**Table of electron–phonon coupling constant and maximum zone-centre phonon frequency without LO shift for crystals of three elements**

The table lists the electron–phonon coupling constant and maximum zone-centre phonon frequency without LO shift of 18 crystals of three elements. All values were calculated with PBEsol in the unnamed plane-wave code.

| crystal | electron–phonon coupling λ | max. phonon at Γ, no LO shift (cm⁻¹) |
|---|---|---|
| Nb3CN2 (Amm2) | 0.31 | 725 |
| In4AuPd (P4/mmm) | 0.34 | 166 |
| ZrPtGe2 (P4/nmm) | 0.57 | 229 |
| ZrTi3N2 (Amm2) | 0.36 | 620 |
| Ti2SnC (P6_3/mmc) | 0.25 | 629 |
| Cu6RhIr (P-6m2) | 0.26 | 264 |
| ZrNiSi4 (R-3m) | 0.23 | 417 |
| ZrTiC2 (I4_1/amd) | 0.22 | 616 |
| TaNbW2 (Cmm2) | 0.35 | 217 |
| ScTiSi (P4/nmm) | 0.34 | 327 |
| AlNiRh (P3m1) | 0.21 | 389 |
| HfNbC2 (R-3m) | 0.55 | 698 |
| Hf2CN (R-3m) | 0.42 | 661 |
| NbWC (Pmn2_1) | 0.43 | 705 |
| W2MoSi6 (Fmmm) | 0.09 | 444 |
| SrPt6B2 (P6/mmm) | 0.19 | 647 |
| TiGa2Ag (P-6m2) | 0.43 | 277 |
| InAg2Au (P-6m2) | 0.28 | 169 |

The highest maximum zone-centre phonon frequency without LO shift in the table belongs to Nb3CN2, with 725 cm⁻¹. The lowest belongs to In4AuPd, with 166 cm⁻¹. No clear tendency links the maximum zone-centre phonon frequency without LO shift to the electron–phonon coupling constant here. Taken together, the 6 crystals that contain carbon average 672 cm⁻¹ in maximum zone-centre phonon frequency without LO shift. The remaining crystals average 347 cm⁻¹.